Let me start with what is in the table: 11 crystals that contain antimony and their volume per atom and formation energy, each value from a UPET calculation with PET-OMAD-S.

```json
[
  {"crystal": "Mg4Cu4SnSb3", "structure": "P-43m", "volume per atom (Å³)": 19.39, "formation energy (eV/atom)": -0.270},
  {"crystal": "WSb2", "structure": "I4/mcm", "volume per atom (Å³)": 20.53, "formation energy (eV/atom)": 0.296},
  {"crystal": "Al6SbAs2P3", "structure": "P3m1", "volume per atom (Å³)": 22.52, "formation energy (eV/atom)": -0.411},
  {"crystal": "Al4SbAs2P", "structure": "Pm", "volume per atom (Å³)": 23.62, "formation energy (eV/atom)": -0.361},
  {"crystal": "GaSb2P3", "structure": "I-4m2", "volume per atom (Å³)": 24.60, "formation energy (eV/atom)": 0.219},
  {"crystal": "Mg6BiSb3", "structure": "Cm", "volume per atom (Å³)": 26.13, "formation energy (eV/atom)": -0.346},
  {"crystal": "Al3Ga2BSb6", "structure": "P3m1", "volume per atom (Å³)": 26.97, "formation energy (eV/atom)": 0.059},
  {"crystal": "AlGa2Sb3", "structure": "Cm", "volume per atom (Å³)": 28.72, "formation energy (eV/atom)": -0.120},
  {"crystal": "BiSb3Te4S2", "structure": "Cm", "volume per atom (Å³)": 29.50, "formation energy (eV/atom)": -0.182},
  {"crystal": "In8Sb3As4P", "structure": "R3m", "volume per atom (Å³)": 30.17, "formation energy (eV/atom)": -0.127},
  {"crystal": "Al2CdSnSb4", "structure": "Cm", "volume per atom (Å³)": 31.50, "formation energy (eV/atom)": -0.038}
]
```

Sorting these crystals by volume per atom tells us nothing clear about their formation energy. Of all the crystals here, Al2CdSnSb4 gives the largest volume per atom, 31.50 Å³, and Mg4Cu4SnSb3 the smallest volume per atom, 19.39 Å³.